### Results for films with (001) faces: density of states near the Fermi level and surface energy

The following 15 films with (001) faces were calculated with PBEsol in GPAW, and the table gives their density of states near the Fermi level and surface energy.

| crystal | crystal structure | film | DOS within 0.2 eV of the Fermi level (states/eV per atom) | surface energy (J/m²) |
|---|---|---|---|---|
| PdSn4(001) | Ccce | 9.6 Å | 0.5 | 0.81 |
| CoCu(001) | Pmmn | 15.0 Å | 0.9 | 2.09 |
| YSb(001) | rock salt | 12.2 Å | 0.1 | 0.64 |
| TiSi(001) | Pnma | 5.0 Å | 1.2 | 2.63 |
| Pt(001) | fcc | 7.8 Å | 1.7 | 2.20 |
| CoNi(001) | Pmmn | 4.3 Å | 1.6 | 3.49 |
| PtRu2(001) | Immm | 8.2 Å | 1.6 | 3.60 |
| NiRuMo(001) | C2/m | 6.0 Å | 1.2 | 3.30 |
| Fe(001) | fcc | 10.2 Å | 1.3 | 3.08 |
| Zr2HfN3(001) | I4/mmm | 20.4 Å | 0.3 | 1.66 |
| InN(001) | rock salt | 4.7 Å | 0.1 | 0.93 |
| Hf3C2N(001) | I4/mmm | 20.6 Å | 0.2 | 2.02 |
| Au(001) | fcc | 6.1 Å | 0.3 | 1.18 |
| GaMo4S8(001) | F-43m | 4.8 Å | 0.4 | 0.57 |
| CoPdSi2(001) | P2_1 | 13.8 Å | 0.4 | 1.45 |

The surface energy and the density of states near the Fermi level broadly rise together: a higher surface energy usually comes with a higher density of states near the Fermi level. Hf3C2N(001) and PdSn4(001) do not follow this tendency. Hf3C2N(001) has the higher surface energy (2.02 J/m² against 0.81 J/m²), but its density of states near the Fermi level (0.2 states/eV per atom) is lower than that of PdSn4(001) (0.5 states/eV per atom).